We calculated the volume per atom, formation energy and density of 14 crystals that contain boron. The method was rev-vdW-DF2, and the program was VASP. The column for mean atomic mass needs no calculation. The formula of each crystal determines it.

```
crystal    structure  volume per atom (Å³)  formation energy (eV/atom)  density (g/cm³)  mean atomic mass (u)
InBN2           Cmm2                14.104                        0.03            4.522                 38.41
B3SbN2          P31m                13.776                       −0.25            3.660                 30.37
ScB2N3      P6_3/mcm                13.244                       −1.04            2.269                 18.10
Al4B2P3N3       P3m1                12.405                       −0.50            2.950                 22.04
B2PN            Amm2                12.234                       −0.29            2.260                 16.65
InB2N3      P6_3/mcm                12.186                       −0.57            4.053                 29.74
Ga2B4PN5        P3m1                11.547                       −0.48            3.400                 23.64
YAlBN3          Cmcm                11.039                       −0.97            4.230                 28.12
AlB2N3         P-3m1                10.892                       −0.61            2.303                 15.10
GaB3P2N2          Cm                10.299                       −0.34            3.872                 24.01
AlGaB2N4        Pmm2                10.222                       −0.29            3.540                 21.79
FeBN2          P-3m1                 9.723                       −0.47            4.042                 23.67
AlB7N8          Pmm2                 9.441                       −1.09            2.360                 13.42
ScBN2           C2/m                 9.196                       −1.26            3.782                 20.95
```

The density of InBN2 is the highest in this set, at 4.522 g/cm³. At the other end, B2PN has a density of 2.260 g/cm³. Crystals with a higher density tend to have a higher mean atomic mass. The trend is not strict.

The trend does not hold for FeBN2 and B3SbN2. FeBN2 has a higher density than B3SbN2 (4.042 g/cm³ and 3.660 g/cm³). Its mean atomic mass of 23.67 u is still lower than the 30.37 u of B3SbN2. Despite heavier atoms, B3SbN2 is less dense than FeBN2. The larger volume per atom of B3SbN2 is the cause. It amounts to 13.776 Å³, against 9.723 Å³ for FeBN2, and density is mean atomic mass over volume per atom.